**Distance to the site's neighbours and change in volume per atom for a set of indium-doped crystals**

For 15 indium-doped crystals we tabulate the distance to the site's neighbours and change in volume per atom. These are computed results, obtained with LDA using GPAW 26.7.0.

| crystal | crystal structure | defect | mean distance to neighbours (Å) | change in volume (%) |
|---|---|---|---|---|
| Si3Ge3N8 | R3 | In-doped, cell of 28 atoms | 2.036 | 3.1 |
| LiMg2Ga | Heusler | In-doped, cell of 32 atoms | 2.885 | 2.2 |
| MgZnGe2O6 | R3 | In-doped, cell of 40 atoms | 2.099 | 2.1 |
| TiGeC2 | P6_3mc | In-doped, cell of 32 atoms | 2.165 | 1.9 |
| SiC | zinc blende | In-doped, cell of 54 atoms | 2.102 | 1.7 |
| CaF2 | fluorite | In-doped, cell of 24 atoms | 2.361 | 1.5 |
| RuGe | P2_13 | In-doped, cell of 32 atoms | 2.811 | 1.2 |
| ZnCd3S4 | P-43m | In-doped, cell of 32 atoms | 2.501 | 1.2 |
| GaAlSb2 | P-4m2 | In-doped, cell of 32 atoms | 2.758 | 1.1 |
| Ge6SnPb | P3m1 | In-doped, cell of 32 atoms | 2.604 | 1.0 |
| Cd2AsBr | R3m | In-doped, cell of 28 atoms | 2.554 | 0.8 |
| Al2CdS4 | spinel | In-doped, cell of 28 atoms | 2.475 | 0.7 |
| SnO2 | P4_2/mnm | In-doped, +3% biaxial strain in the (001) plane, cell of 24 atoms | 2.139 | 0.7 |
| CdS | rock salt | In-doped, cell of 32 atoms | 2.644 | 0.4 |
| MgZn3Cd2O6 | P3m1 | In-doped, cell of 36 atoms | 2.055 | 0.3 |

The change in volume per atom ranges from 0.3 % for In-doped MgZn3Cd2O6 up to 3.1 % for In-doped Si3Ge3N8. We find no clear pattern linking the distance to the site's neighbours to the change in volume per atom in this set. The 5 crystals that contain cadmium have a mean change in volume per atom of 0.7 %, the others a mean of 1.6 %.